### Computed maximum shift of a host atom, outward shift of the neighbours, density of states near the Fermi level and defect formation energy of point defects in crystals that contain gallium

We calculate the maximum shift of a host atom, outward shift of the neighbours, density of states near the Fermi level and defect formation energy of 16 point defects in crystals that contain gallium with PBEsol, using GPAW, and collect the results below.

| crystal | crystal structure | defect | max. shift of a host atom (Å) | mean outward shift of neighbours (Å) | DOS within 0.4 eV of the Fermi level (states/eV per atom) | defect formation energy (eV) |
|---|---|---|---|---|---|---|
| Sr2Al2GaGe | Pmm2 | Ge vacancy, cell of 23 atoms | 0.153 | -0.118 | 0.52 | 2.5 |
| LiGaTe2 | R3m | Te vacancy (next to 3 Ga and 1 Li), cell of 27 atoms | 0.158 | -0.065 | 0.25 | 2.9 |
| NaGa4 | I4/mmm | Na vacancy, cell of 24 atoms | 0.065 | -0.019 | 0.26 | 0.6 |
| Al2GaAs3 | C2/m | As-on-Al antisite, cell of 30 atoms | 0.110 | 0.043 | 0.42 | 0.7 |
| Ti4AlGaC2 | P-6m2 | Ga vacancy, cell of 31 atoms | 0.032 | 0.003 | 0.48 | 2.9 |
| YGa2 | P6/mmm | Ga vacancy, cell of 23 atoms | 0.254 | -0.254 | 0.56 | 0.6 |
| Al2Ga2PdGe | R3m | Ga-on-Al antisite (10-fold site), cell of 24 atoms | 0.029 | 0.007 | 0.33 | 0.2 |
| MnGa4 | Im-3m | Mn-on-Ga antisite, cell of 30 atoms | 0.180 | 0.059 | 0.42 | 2.4 |
| GaMo2C | P6_3/mmc | Mo-on-Ga antisite, cell of 32 atoms | 0.032 | 0.006 | 0.63 | 1.7 |
| NbVGa6 | C2/m | Ga vacancy (next to 8 Ga, 3 Nb and 1 V), cell of 23 atoms | 0.188 | -0.080 | 0.40 | 1.5 |
| Li4GaAu2As | R3m | Au-on-Li antisite (next to 3 As, 4 Au, 3 Ga and 4 Li), cell of 32 atoms | 0.278 | 0.019 | 0.24 | 0.9 |
| Zr2GaBiTe2 | P-4m2 | Ga-on-Te antisite, cell of 24 atoms | 0.078 | -0.023 | 0.34 | 1.5 |
| Ti3Be2Ga | P-3m1 | Be-on-Ti antisite (next to 6 Be, 2 Ga and 6 Ti), cell of 36 atoms | 0.267 | -0.104 | 0.63 | 0.4 |
| LiGaAg2 | Heusler | Ga vacancy, cell of 31 atoms | 0.076 | -0.076 | 0.27 | 1.6 |
| KGa2In2 | I4/mmm | Ga-on-In antisite, cell of 25 atoms | 0.110 | -0.107 | 0.31 | 0.1 |
| Al7Ga | Cmmm | Ga-on-Al antisite (next to 12 Al), cell of 32 atoms | 0.015 | 0.012 | 0.39 | 0.1 |

Across the table, the density of states near the Fermi level and the outward shift of the neighbours vary without a clear connection. The energies listed are for neutral defects, with the pure elements as the source and sink of atoms.